### Distance to the site's neighbours and change in volume per atom of point defects in crystals that contain titanium

All values of distance to the site's neighbours and change in volume per atom in this table come from PBE calculations performed with the unnamed code on 15 point defects in crystals that contain titanium.

| crystal | crystal structure | defect | mean distance to neighbours (Å) | change in volume (%) |
|---|---|---|---|---|
| Ti2MnFe | P4/mmm | Au-doped, +1.5% biaxial strain in the (001) plane, cell of 32 atoms | 2.705 | 0.867 |
| Ti7PtSi8 | Pm | Al-doped, cell of 32 atoms | 2.654 | 0.626 |
| BaTiO3 | Cmm2 | H-doped, +2.4% biaxial strain in the (110) plane, cell of 30 atoms | 2.187 | 0.317 |
| BaSr2Ti3O9 | P-3m1 | Sb-doped, cell of 45 atoms | 1.993 | 1.439 |
| HfTi7Si8 | Pm | Zr-doped, cell of 32 atoms | 2.703 | 1.283 |
| Ti2CoNiSi8 | Cmmm | Mn-doped, cell of 24 atoms | 2.551 | −2.258 |
| Ti3VSi2Ge2 | Pmmm | 25% Al, −1.6% biaxial strain in the (001) plane | 2.788 | 0.809 |
| Ti5Nb | P6/mmm | Hf-doped, cell of 36 atoms | 3.037 | 0.922 |
| TiTaAl8 | P2/m | B-doped, cell of 40 atoms | 2.938 | −0.510 |
| TiO2 | Pbca | Zr-doped, cell of 48 atoms | 2.087 | 1.468 |
| Ti3Co2NiSi3 | Amm2 | Mg-doped, cell of 36 atoms | 2.854 | 0.490 |
| TiSi | Pnma | 12.5% Ta | 2.649 | 0.258 |
| Ti2AlGa | Pmmm | Si-doped, cell of 32 atoms | 2.792 | −0.736 |
| Ti3Ni4 | R-3 | Cu-doped, cell of 28 atoms | 2.686 | 0.496 |
| Zr4HfTiN6 | Cm | O-doped, cell of 36 atoms | 2.330 | 0.114 |

Comparing the change in volume per atom with the distance to the site's neighbours across the table reveals no systematic trend. At the upper end of the range of distance to the site's neighbours lies Hf-doped Ti5Nb with 3.037 Å, and at the lower end Sb-doped BaSr2Ti3O9 with 1.993 Å. Averaged over the 3 entries that contain oxygen, the distance to the site's neighbours is 2.089 Å, whereas the remaining crystals average 2.724 Å.